**Effective hole mass and band gap for a set of crystals that contain potassium**

We calculated the effective hole mass and band gap of 6 crystals that contain potassium with LAK in VASP 6.6.1 and give the results in the table. These values rest on structures relaxed earlier with PBE.

\begin{tabular}{lrrr}
\hline
crystal & structure & hole mass (mₑ) & band gap (eV) \\
\hline
KScTi2O6 & Amm2 & 1.70 & 3.10 \\
KTi2BiO6 & Amm2 & 1.58 & 3.12 \\
KLaTi2O6 & Amm2 & 1.28 & 2.72 \\
KAgBr2 & P-3m1 & 1.27 & 2.95 \\
KAuBr2 & P-3m1 & 1.15 & 1.48 \\
CsKSn2I6 & P4/mmm & 0.06 & 0.67 \\
\hline
\end{tabular}

- As a tendency, the crystals with the larger band gaps are also those with the larger effective hole masses, with some exceptions.
- This does not hold for KTi2BiO6 against KScTi2O6. With 3.12 eV its band gap is larger than the 3.10 eV of KScTi2O6, but its effective hole mass is smaller: 1.58 mₑ compared with 1.70 mₑ.
- The mean effective hole mass is 1.52 mₑ for the 3 crystals that contain oxygen and 0.83 mₑ for those that do not.

Not all of these crystals are necessarily possible to make. The calculations do not settle that, and some exist only on paper.